This table holds calculated electronic permittivity and band gap for 9 crystals with the wurtzite structure, obtained with PBE in Quantum ESPRESSO. The geometries used here came from an earlier relaxation with PBEsol.

| crystal | electronic relative permittivity | band gap (eV) |
|---|---|---|
| BeO | 3.1 | 7.67 |
| AlN | 4.5 | 4.17 |
| MgO | 3.0 | 3.51 |
| BeTe | 7.5 | 2.12 |
| GaN | 5.8 | 1.96 |
| ZnSe | 7.1 | 1.38 |
| BSb | 10.9 | 0.84 |
| BN | 4.5 | 5.25 |
| SiC | 7.0 | 2.29 |

Crystals with a larger band gap mostly had a lower electronic permittivity. This did not hold for BN and MgO. BN had a larger band gap (5.25 eV, against 3.51 eV for MgO), and yet its electronic permittivity was higher: 4.5 against 3.0.